**Bismuth-doped crystals that contain selenium compared by change in volume per atom and distance to the site's neighbours**

The table below lists the change in volume per atom and distance to the site's neighbours of 19 bismuth-doped crystals that contain selenium, as calculated with r2SCAN+D3(BJ) in the unnamed code.

```json
[
  {"crystal": "WTeSe", "crystal structure": "P-6m2", "defect": "Bi-doped, cell of 24 atoms", "change in volume (%)": 6.2, "mean distance to neighbours (Å)": 3.026},
  {"crystal": "Nb2Sn2SeS7", "crystal structure": "P3m1", "defect": "Bi-doped, cell of 36 atoms", "change in volume (%)": 3.0, "mean distance to neighbours (Å)": 2.781},
  {"crystal": "SiSe2", "crystal structure": "Ibam", "defect": "Bi-doped, cell of 48 atoms", "change in volume (%)": 2.5, "mean distance to neighbours (Å)": 2.813},
  {"crystal": "WSeS", "crystal structure": "P-6m2", "defect": "Bi-doped, cell of 24 atoms", "change in volume (%)": 2.4, "mean distance to neighbours (Å)": 2.859},
  {"crystal": "PtSnSeS3", "crystal structure": "P3m1", "defect": "Bi-doped, −0.8% biaxial strain in the (0001) plane, cell of 24 atoms", "change in volume (%)": 2.2, "mean distance to neighbours (Å)": 2.988},
  {"crystal": "Ga3Se2S", "crystal structure": "P3m1", "defect": "Bi-doped, cell of 36 atoms", "change in volume (%)": 2.0, "mean distance to neighbours (Å)": 2.645},
  {"crystal": "GaSe", "crystal structure": "P6_3/mmc", "defect": "Bi-doped, cell of 32 atoms", "change in volume (%)": 1.7, "mean distance to neighbours (Å)": 2.702},
  {"crystal": "MgSe", "crystal structure": "rock salt", "defect": "Bi-doped, cell of 54 atoms", "change in volume (%)": 1.5, "mean distance to neighbours (Å)": 2.861},
  {"crystal": "Sn2SeS3", "crystal structure": "R-3m", "defect": "Bi-doped, cell of 24 atoms", "change in volume (%)": 1.3, "mean distance to neighbours (Å)": 3.004},
  {"crystal": "TiSe2", "crystal structure": "CdI2 type", "defect": "Bi-doped, cell of 27 atoms", "change in volume (%)": 1.0, "mean distance to neighbours (Å)": 2.937},
  {"crystal": "HfSe2", "crystal structure": "CdI2 type", "defect": "Bi-doped, cell of 27 atoms", "change in volume (%)": 0.9, "mean distance to neighbours (Å)": 2.991},
  {"crystal": "Sb2TeSe2", "crystal structure": "R3m", "defect": "Bi-doped, cell of 35 atoms", "change in volume (%)": 0.6, "mean distance to neighbours (Å)": 2.954},
  {"crystal": "ZrTiSe4", "crystal structure": "P2/m", "defect": "Bi-doped, cell of 24 atoms", "change in volume (%)": 0.6, "mean distance to neighbours (Å)": 2.949},
  {"crystal": "Zr2TeSe2S", "crystal structure": "P3m1", "defect": "Bi-doped, cell of 36 atoms", "change in volume (%)": 0.3, "mean distance to neighbours (Å)": 2.975},
  {"crystal": "Hf2TeSeS2", "crystal structure": "P3m1", "defect": "Bi-doped, cell of 24 atoms", "change in volume (%)": -0.4, "mean distance to neighbours (Å)": 3.053},
  {"crystal": "Ga4Te3Se", "crystal structure": "P-3m1", "defect": "Bi-doped, cell of 48 atoms", "change in volume (%)": -0.5, "mean distance to neighbours (Å)": 2.672},
  {"crystal": "GaInTeSe", "crystal structure": "R3m", "defect": "Bi-doped, cell of 28 atoms", "change in volume (%)": -0.5, "mean distance to neighbours (Å)": 2.688},
  {"crystal": "HfPtTe2Se2", "crystal structure": "P3m1", "defect": "Bi-doped, cell of 24 atoms", "change in volume (%)": -1.4, "mean distance to neighbours (Å)": 2.723},
  {"crystal": "ZrSe3", "crystal structure": "P2_1/m", "defect": "Bi-doped, cell of 32 atoms", "change in volume (%)": -1.6, "mean distance to neighbours (Å)": 2.699}
]
```

- Among the crystals listed, Bi-doped WTeSe has the largest change in volume per atom, at 6.2 %, and Bi-doped ZrSe3 the smallest, at -1.6 %.
- No consistent relation between the change in volume per atom and the distance to the site's neighbours can be seen in these data.
- Separating the 3 crystals that contain hafnium from the others gives mean change in volume per atom values of -0.3 % and 1.4 % respectively.